Using CP2K 2026.2 with LDA, we calculated the volume per atom and formation energy for 16 crystals that contain cobalt. The table shows what came out. The column with the mean atomic mass needs no calculation, since the formula fixes it.

| crystal | structure | volume per atom (Å³) | formation energy (eV/atom) | mean atomic mass (u) |
|---|---|---|---|---|
| CoCuSb6 | Pmn2_1 | 22.9 | 0.09 | 106.6 |
| FeCoSb4 | Fdd2 | 19.4 | −0.07 | 100.3 |
| CoNi3Sn8 | P4/mmm | 19.0 | −0.08 | 98.7 |
| CoNi3Ge8 | P4/mmm | 14.5 | −0.14 | 68.0 |
| Al8CoNi3 | P4/mmm | 14.3 | −0.42 | 37.6 |
| Al3Co | P4/mmm | 13.4 | −0.28 | 35.0 |
| CoNiSi4 | Pmmn | 12.3 | −0.49 | 38.3 |
| Co2Ni2SiGe3 | Pm | 12.2 | −0.35 | 60.2 |
| Co2Ni2AsP3 | Pmm2 | 12.0 | −0.47 | 50.4 |
| Co3MoSi3Ge | R3 | 11.8 | −0.35 | 53.7 |
| Co2Ni2Si3Ge | Pm | 11.6 | −0.49 | 49.0 |
| Co2CuBiO4 | C2/m | 11.0 | −1.04 | 56.8 |
| CoNi3SiGe | P3m1 | 10.6 | −0.38 | 56.0 |
| Sc3CoC4 | Immm | 10.5 | −0.56 | 30.2 |
| Co3Ni5Si3Ge | Pm | 10.4 | −0.47 | 52.3 |
| CoB | Pnma | 7.3 | −0.47 | 34.9 |

CoCuSb6 has the highest formation energy here, 0.09 eV/atom, while Co2CuBiO4 has the lowest formation energy, −1.04 eV/atom. Crystals with a higher formation energy mostly have a larger volume per atom as well. The tendency does not hold everywhere. Compare CoNi3SiGe and CoNiSi4: the formation energy is −0.38 eV/atom for CoNi3SiGe and −0.49 eV/atom for CoNiSi4, while the volume per atom is 10.6 Å³ for CoNi3SiGe and 12.3 Å³ for CoNiSi4, so the volume per atom of CoNi3SiGe is smaller. The tendency does not hold for CoB and Co2CuBiO4 either. The formation energy is higher for CoB (−0.47 eV/atom) than for Co2CuBiO4 (−1.04 eV/atom), but the volume per atom of CoB is smaller, 7.3 Å³ as opposed to 11.0 Å³.